## Results on density and volume per atom for crystals of space group P3_221

The table below lists the density and volume per atom of 10 crystals of space group P3_221, as calculated with SevenNet-l3i5 in SevenNet. Unlike the other columns, the mean atomic mass was not calculated but derived from the formula.

```
crystal,density (g/cm³),volume per atom (Å³),mean atomic mass (u)
TiO2,2.19,20.199,26.62
AlPO4,2.45,13.780,20.33
SiO2,2.48,13.414,20.03
AlNO4,2.71,10.704,17.50
AlAsO4,3.17,14.503,27.65
AlSbO4,3.66,16.099,35.46
GaNO4,3.83,10.683,24.62
SnO2,4.63,18.015,50.24
CdTe,6.16,32.340,120.00
HgSe,7.99,29.033,139.78
```

Among all entries, the volume per atom is largest for CdTe, with 32.340 Å³, and smallest for GaNO4, with 10.683 Å³. Crystals with a larger volume per atom tend to have a higher mean atomic mass as well, although the relation is not strict. This does not hold for TiO2 and AlSbO4. The volume per atom is 20.199 Å³ for TiO2 and 16.099 Å³ for AlSbO4, while the mean atomic mass is 26.62 u and 35.46 u, so the mean atomic mass of TiO2 is lower. The tendency is not followed by SiO2 and GaNO4 either. For SiO2 the volume per atom is 13.414 Å³ and for GaNO4 it is 10.683 Å³, so that SiO2 has the larger volume per atom. Its mean atomic mass, however, is lower: 20.03 u for SiO2 against 24.62 u for GaNO4. The series AlNO4 10.704 Å³, AlPO4 13.780 Å³, AlAsO4 14.503 Å³, AlSbO4 16.099 Å³ differs only in one element, taken from successive rows of the same group. Its volume per atom rises throughout. The 4 crystals that contain aluminium have a mean volume per atom of 13.771 Å³, compared with 20.614 Å³ for the others.